I used UPET 0.3.1 with PET-OMat-S+D3(BJ) to calculate the elastic constant C44, formation energy, minimum optical phonon frequency and elastic constant C13 of the 7 crystals of space group P3m1 in this table.

\begin{tabular}{lrrrr}
\hline
crystal & C44 (GPa) & formation energy (eV/atom) & min. optical phonon at Γ (cm⁻¹) & C13 (GPa) \\
\hline
Ga4B2Sb3As3 & 27.3 & 0.22 & 25.0 & 48 \\
AlGa2In3As6 & 24.6 & -0.21 & 27.7 & 32 \\
GaIn2Sb3 & 17.6 & -0.03 & 25.9 & 26 \\
Ge3SeS5 & 7.2 & -0.32 & 20.1 & 17 \\
GeSn3Se4S4 & 9.1 & -0.38 & 65.0 & 16 \\
Zr3SnSe7S & 13.8 & -1.14 & 19.6 & 14 \\
ZrHfSnS6 & 12.5 & -1.31 & 24.5 & 11 \\
\hline
\end{tabular}

- On the whole, the elastic constant C13 is higher where the formation energy is higher.
- An exception is GaIn2Sb3: its formation energy is higher than that of AlGa2In3As6 (-0.03 eV/atom against -0.21 eV/atom), yet its elastic constant C13 is lower (26 GPa against 32 GPa).
- Taking only the 3 crystals that contain tin, I get a mean formation energy of -0.94 eV/atom, against -0.08 eV/atom for all other entries.